### Table of ionisation energy, surface energy, minimum direct gap and electron affinity for films that contain sodium

The following table gives ionisation energy, surface energy, minimum direct gap and electron affinity for 7 films that contain sodium. Each value is a calculated one. The method is PBE, and the program is VASP.

| crystal | crystal structure | film | ionisation energy (eV) | surface energy (J/m²) | minimum direct gap (eV) | electron affinity (eV) |
|---|---|---|---|---|---|---|
| Na3AsS4(001) | P-42_1c | 7.2 Å | 6.23 | 0.23 | 2.220 | 4.041 |
| NaBiTeSe(11-20) | R3m | 8.7 Å | 4.89 | 0.29 | 1.474 | 3.500 |
| NaSbSeS(11-20) | R3m | 4.1 Å | 4.72 | 0.12 | 2.049 | 2.856 |
| NaBiF4(11-20) | R-3m | 8.2 Å | 6.64 | 0.23 | 4.347 | 2.321 |
| NaLaO2(110) | I4_1/amd | 8.5 Å | 3.38 | 1.16 | 1.712 | 1.685 |
| K2NaCl3(110) | I4/mmm | 6.2 Å | 6.30 | 0.10 | 4.817 | 1.484 |
| NaH(110) | rock salt | 8.5 Å | 4.05 | 0.46 | 3.559 | 1.427 |

NaBiF4(11-20) has the highest ionisation energy in the table, 6.64 eV. NaLaO2(110) has the lowest, 3.38 eV. There is an inverse trend between the ionisation energy and the surface energy. Crystals with a higher ionisation energy mostly show a lower surface energy. Na3AsS4(001) and NaSbSeS(11-20) go against this trend. Na3AsS4(001) has the higher ionisation energy of the two, 6.23 eV against 4.72 eV. Yet its surface energy is higher: 0.23 J/m² against 0.12 J/m².